### Computed maximum gap near the Fermi level and change in volume per atom across point defects in crystals that contain titanium

The table below lists maximum gap near the Fermi level and change in volume per atom for 7 point defects in crystals that contain titanium. All values were calculated with PBEsol in VASP.

```
crystal     crystal structure                      defect  max. gap near the Fermi level (eV)  change in volume (%)
BaTiSe3                  P3m1                    5.56% As                                0.38                  −0.1
TiSn3S8                  R-3m   N-doped, cell of 24 atoms                                0.39                  −2.6
Ba3ZrTi2O9               Cmm2   N-doped, cell of 30 atoms                                1.16                   0.8
MgZrTiO5                 Amm2                       10% N                                1.62                   1.4
HfTi3O8                  C2/m                    16.7% Ga                                1.91                   0.2
BaSrTi2O6                 R3m  Zr-doped, cell of 30 atoms                                1.99                   2.2
NaTi2BiO6                  R3                      25% Nb                                2.45                   1.2
```

The maximum gap near the Fermi level and the change in volume per atom broadly rise together: where the maximum gap near the Fermi level is larger, the change in volume per atom is mostly larger. An exception appears for N-doped TiSn3S8 and BaTiSe3 with 5.56% As, where N-doped TiSn3S8 has the larger maximum gap near the Fermi level (0.39 eV against 0.38 eV) but a smaller change in volume per atom (−2.6 % against −0.1 %). The maximum gap near the Fermi level ranges from 0.38 eV for BaTiSe3 with 5.56% As to 2.45 eV for NaTi2BiO6 with 25% Nb.